The table below lists the elastic constant C12, volume per atom and elastic constant C33 of 13 crystals of space group P3m1. All values were calculated with CHGNet 0.3.0 in the chgnet package.

```
crystal,C12 (GPa),volume per atom (Å³),C33 (GPa)
ZnSiN2,143,10.79,300.7
MgCuO2,109,11.87,95.7
Si2C,109,12.63,291.1
GaInN2,108,13.81,215.0
MgZn2O3,88,12.37,186.7
ZnSnN2,87,14.08,135.6
MgCo2O3,83,12.27,150.1
ZnGeN2,76,12.01,218.1
MgCd2O3,73,15.52,139.6
AlInP2,64,23.10,70.8
Si2Ge,51,21.46,91.0
Ga3SbAs2,48,25.71,54.2
Si2Sn,47,25.23,108.4
```

The elastic constant C12 and the volume per atom tended to move in opposite directions: where the elastic constant C12 was higher, the volume per atom was usually smaller. This did not hold for GaInN2 and ZnGeN2. The elastic constant C12 of GaInN2, 108 GPa, exceeded that of ZnGeN2, 76 GPa, but the volume per atom of GaInN2 was larger, at 13.81 Å³ against 12.01 Å³. In the series ZnSiN2 143 GPa, ZnGeN2 76 GPa, ZnSnN2 87 GPa, where a single element was replaced by the next one down its group, the elastic constant C12 did not change in one direction throughout.